## Point defects in crystals that contain nitrogen compared by substitution energy and maximum gap near the Fermi level

The table lists substitution energy and maximum gap near the Fermi level for 8 point defects in crystals that contain nitrogen, calculated with r2SCAN in VASP.

```
crystal     crystal structure                      defect  substitution energy (eV)  max. gap near the Fermi level (eV)
AlN                  wurtzite  Ge-doped, cell of 36 atoms                     5.457                                 3.4
GaN                  wurtzite  Be-doped, cell of 36 atoms                     1.183                                 2.5
GaAlN2                     Cm   C-doped, cell of 24 atoms                     4.674                                 2.3
Hf3Si3N8                   C2  Ge-doped, cell of 28 atoms                     1.771                                 2.2
Ta3N5                    Cmcm  Zr-doped, cell of 48 atoms                     0.508                                 1.7
SiGe2Sn3N8               Imm2  Al-doped, cell of 28 atoms                    −1.744                                 1.6
Hf3Ge3N8                 Imm2   O-doped, cell of 28 atoms                    −2.304                                 1.2
InN                  wurtzite  Al-doped, cell of 36 atoms                    −2.679                                 0.2
```

Sorting by maximum gap near the Fermi level roughly sorts by substitution energy as well, with higher substitution energies mostly among crystals of larger maximum gap near the Fermi level. Not every pair fits. Although the maximum gap near the Fermi level of Be-doped GaN is larger than that of C-doped GaAlN2 (2.5 eV, 2.3 eV), its substitution energy, 1.183 eV, is lower than the 4.674 eV of C-doped GaAlN2.

Only neutral defects are considered, and the atoms removed or added are exchanged with the pure elements.